# Notes on density of states near the Fermi level, mean nearest-neighbour distance and density of crystals that contain hafnium

This table holds the density of states near the Fermi level, mean nearest-neighbour distance and density of 9 crystals that contain hafnium, calculated with r2SCAN in VASP. Mean atomic mass is taken from the formula and is not an output of the runs.

```
crystal  structure  DOS within 0.2 eV of the Fermi level (states/eV per atom)  mean atomic mass (u)  mean nearest-neighbour distance (Å)  density (g/cm³)
HfP      rock salt                                                        0.4                104.73                                 2.61              9.8
ZrHfC2        Pmmn                                                        0.1                 73.43                                 2.32              9.6
ZrHf4N5       Immm                                                        0.3                 87.52                                 2.24             12.5
Hf2TaN3         Cm                                                        0.4                 96.66                                 2.24             14.0
Hf4NbN5       R-3m                                                        0.3                 87.69                                 2.23             12.8
HfMo3N4       C2/m                                                        0.3                 65.30                                 2.17             10.4
HfMoN        I-4m2                                                        0.5                 96.15                                 2.16             12.0
HfCr3N4      Pm-3m                                                        0.2                 48.81                                 2.15              8.2
HfVO4         R-3m                                                        0.5                 48.90                                 2.07              8.4
```

The density ranges from 8.2 g/cm³ for HfCr3N4 to 14.0 g/cm³ for Hf2TaN3. On the whole, the mean atomic mass is higher where the density is higher. One pair that does not fit is ZrHf4N5 (density 12.5 g/cm³, mean atomic mass 87.52 u) and HfP (density 9.8 g/cm³, mean atomic mass 104.73 u). The density of ZrHf4N5 is higher, and still its mean atomic mass is lower. I checked why HfP falls behind ZrHf4N5 in density when its atoms are heavier. The volume per atom is 17.74 Å³ for HfP and 11.60 Å³ for ZrHf4N5, and density is mass over volume per atom, so the extra room settles it. Taking only the 6 crystals that contain nitrogen, I get a mean density of 11.7 g/cm³, against 9.3 g/cm³ for all other entries.